Each of the 8 crystals of space group Pnma below appears with its volume per atom, effective hole mass and minimum direct gap, computed with r2SCAN in the unnamed plane-wave code.

| crystal | volume per atom (Å³) | hole mass (mₑ) | minimum direct gap (eV) |
|---|---|---|---|
| Al2GeO4F2 | 10.13 | 2.120 | 5.2 |
| Y3NbO7 | 13.23 | 2.946 | 3.5 |
| SrZnO2 | 13.75 | 1.664 | 2.8 |
| LaYSe3 | 28.56 | 0.456 | 2.2 |
| LaLuSe3 | 27.50 | 0.421 | 2.2 |
| Ag2HIO | 21.26 | 1.725 | 1.9 |
| TlAgTe | 28.51 | 0.572 | 1.0 |
| TlAgS | 24.31 | 0.762 | 0.6 |

There is a tendency for the effective hole mass to be smaller where the volume per atom is larger. This does not hold for Y3NbO7 and Al2GeO4F2. The volume per atom of Y3NbO7 is larger (13.23 Å³ against 10.13 Å³), while its effective hole mass is larger (2.946 mₑ against 2.120 mₑ). At 28.56 Å³, the volume per atom of LaYSe3 is the largest in the table, while Al2GeO4F2 has the smallest, 10.13 Å³.